Ionisation energy and surface energy of films with (010) faces that contain nitrogen: calculated values

This table gives calculated values of the ionisation energy and surface energy for 10 films with (010) faces that contain nitrogen. The calculations used PBEsol and were carried out in VASP.

\begin{tabular}{lrrrr}
\hline
crystal & crystal structure & film & ionisation energy (eV) & surface energy (J/m²) \\
\hline
Al3AsPN(010) & Imm2 & 7.4 Å & 4.74 & 0.81 \\
AlB3P2N2(010) & Cm & 7.6 Å & 4.85 & 0.72 \\
MgGeN2(010) & Pna2\_1 & 10.0 Å & 5.51 & 1.81 \\
Y2AlGaN4(010) & Cm & 3.5 Å & 3.82 & 0.97 \\
Y2Sc3N5(010) & Immm & 7.0 Å & 3.35 & 1.21 \\
GaIn3N4(010) & Cm & 3.4 Å & 5.42 & 1.19 \\
Sc4InN5(010) & Immm & 6.8 Å & 3.86 & 1.22 \\
KCSN(010) & Pbcm & 6.6 Å & 6.17 & 0.16 \\
Lu3InN4(010) & C2/m & 6.7 Å & 3.82 & 2.32 \\
ZnGeN2(010) & P2\_1/c & 12.7 Å & 5.87 & 1.42 \\
\hline
\end{tabular}

The surface energy ranges from 0.16 J/m² for KCSN(010) to 2.32 J/m² for Lu3InN4(010). In the present set, the surface energy offers no clear indication of the ionisation energy. The 3 crystals that contain indium have a mean surface energy of 1.58 J/m², while the remaining crystals have a mean of 1.01 J/m².